**Band gaps for a set of crystals that contain caesium**

Table contents: band gaps of 11 crystals that contain caesium, from PBEsol calculations performed with FLEUR MaX-R8.1. The mean atomic masses listed are formula-based values, not calculation results.

| crystal | mean atomic mass (u) | band gap (eV) |
|---|---|---|
| CsHgSb (P6_3/mmc) | 152 | 0.0 |
| Cs2InBiBr6 (Fm-3m) | 107 | 0.3 |
| Cs2CuBiBr6 (Fm-3m) | 102 | 0.5 |
| Cs2TeBr3Cl3 (Fmm2) | 82 | 2.1 |
| CsCdBr3 (P6_3/mmc) | 97 | 2.9 |
| CsCaBr3 (P6_3/mmc) | 83 | 4.1 |
| Cs2HfCl6 (Fm-3m) | 73 | 4.1 |
| CsBr (CsCl type) | 106 | 4.4 |
| CsCl (CsCl type) | 84 | 5.2 |
| CsF (CsCl type) | 76 | 6.0 |
| CsCaF3 (cubic perovskite) | 46 | 7.1 |

A higher mean atomic mass is mostly accompanied by a smaller band gap. CsBr deviates from this trend: its mean atomic mass (106 u) exceeds that of Cs2TeBr3Cl3 (82 u), yet its band gap (4.4 eV) is larger than that of Cs2TeBr3Cl3 (2.1 eV). For CsF 6.0 eV, CsCl 5.2 eV, CsBr 4.4 eV, where a single element is replaced by its heavier homologue, the band gap falls at every step. Among the listed crystals, band gap is largest for CsCaF3 (7.1 eV) and smallest for CsHgSb (0.0 eV). Averaged over the 6 crystals that contain bromine, the band gap is 2.4 eV. The other crystals average 4.5 eV.